**Density of states near the Fermi level and density of crystals that contain tin**

Values: density of states near the Fermi level and density of 12 crystals that contain tin, obtained from PBE calculations run in the unnamed plane-wave code. The mean atomic mass is not a calculated result but follows from the formula.

| crystal | structure | mean atomic mass (u) | DOS within 0.2 eV of the Fermi level (states/eV per atom) | density (g/cm³) |
|---|---|---|---|---|
| Cu2GeSnO4 | P-3m1 | 47.80 | 0.340 | 5.5 |
| Si4GeSn3 | P2 | 67.64 | 0.033 | 4.3 |
| NiSnBi2O6 | Cm | 69.14 | 0.032 | 8.0 |
| Fe3GeSn | R3m | 71.78 | 0.541 | 8.0 |
| GeSn4C3 | P3m1 | 72.94 | 0.241 | 6.3 |
| Cu5Sn3 | P-6m2 | 84.23 | 0.303 | 8.0 |
| GaSn | Imm2 | 94.22 | 0.495 | 6.5 |
| Ni3AuSn4 | C2/m | 105.99 | 0.511 | 9.3 |
| CuAuSn2 | Imm2 | 124.48 | 0.335 | 9.6 |
| CuAu3Sn4 | P-3m1 | 141.16 | 0.351 | 10.4 |
| Au3Pd3Sn2 | R-3m | 143.45 | 0.406 | 13.1 |
| Pt2Sn3 | P6_3/mmc | 149.26 | 0.359 | 11.1 |

Of all entries, Au3Pd3Sn2 has the highest density, at 13.1 g/cm³, while Si4GeSn3 has the lowest, at 4.3 g/cm³. Crystals with a higher mean atomic mass mostly have a higher density as well. GeSn4C3 goes against this: its mean atomic mass is higher than that of NiSnBi2O6 (72.94 u against 69.14 u), yet its density is lower (6.3 g/cm³ against 8.0 g/cm³). Volume per atom is 19.29 Å³ for GeSn4C3 and 14.29 Å³ for NiSnBi2O6. This difference is why GeSn4C3 is less dense despite its heavier atoms. GaSn and Fe3GeSn likewise run against the trend, since the mean atomic mass of GaSn is higher, 94.22 u compared with 71.78 u, while its density is lower, 6.5 g/cm³ compared with 8.0 g/cm³. GaSn is less dense than Fe3GeSn although its atoms are heavier, because they take up more room: 23.90 Å³ per atom against 14.98 Å³. Averaged over the 4 crystals that contain germanium, the density is 6.0 g/cm³, against 9.5 g/cm³ for the remainder.